Single layers compared by effective electron mass, effective hole mass and ionisation energy

This table covers 7 single layers. Its columns give the effective electron mass, effective hole mass and ionisation energy, computed with r2SCAN+D4 using VASP.

```
crystal   electron mass (mₑ)  hole mass (mₑ)  ionisation energy (eV)
Cs2O                   0.666            4.89                     1.7
Na2O                   0.645            1.32                     2.6
Rb2O                   0.627            3.15                     1.4
Sb2AsPS8               0.537            0.25                     5.8
AlSe                   0.348            0.75                     5.3
Sb2Te2Se               0.121            0.28                     5.1
Sb2TeSe2               0.117            0.64                     5.6
```

- In the table, Sb2AsPS8 has the highest ionisation energy. That value is 5.8 eV. At the other end sits Rb2O, with 1.4 eV.
- The effective hole mass and the ionisation energy tend to go opposite ways. A larger effective hole mass usually comes with a lower ionisation energy. There can be exceptions.
- Compare Cs2O with Rb2O. The effective hole mass is 4.89 mₑ for Cs2O and 3.15 mₑ for Rb2O. The ionisation energy is 1.7 eV for Cs2O and 1.4 eV for Rb2O. So here the trend breaks, since the ionisation energy of Cs2O is higher.
- Now split the table. 3 crystals contain oxygen. Their mean ionisation energy is 1.9 eV. The others average 5.4 eV.